Table of mean nearest-neighbour distance and density of states near the Fermi level for crystals of two elements

Calculated values, PBE+D3 in CP2K 2026.2: mean nearest-neighbour distance and density of states near the Fermi level for 16 crystals of two elements, one row per crystal. The mean atomic mass is fixed by the formula, so it is not part of the calculated results.

```
crystal	structure	mean nearest-neighbour distance (Å)	DOS within 0.2 eV of the Fermi level (states/eV per atom)	mean atomic mass (u)
CaHg	CsCl type	3.24	0.56	120
BiTe	zinc blende	3.11	0.79	168
CsAu2	P6/mmm	3.07	0.21	176
BaAu2	P6/mmm	3.03	0.31	177
Ca2As	antifluorite	3.01	0.42	52
AlCd	R-3m	2.97	0.36	70
LaS	rock salt	2.92	0.48	85
InAs	P4/mmm	2.87	0.52	95
InAs	rock salt	2.86	0.59	95
LaSi	Pnma	2.82	0.81	83
Hg3As2	Pn-3m	2.82	0.49	150
CaGa2	P6/mmm	2.75	0.45	60
Zn2Al3	Immm	2.74	0.36	42
LiAg2	P2/m	2.68	0.26	74
Al2Au	antifluorite	2.59	0.30	84
BP	rock salt	2.14	0.37	21
```

The density of states near the Fermi level runs from 0.21 states/eV per atom for CsAu2 up to 0.81 states/eV per atom for LaSi. The mean nearest-neighbour distance does not follow the density of states near the Fermi level in any obvious way here.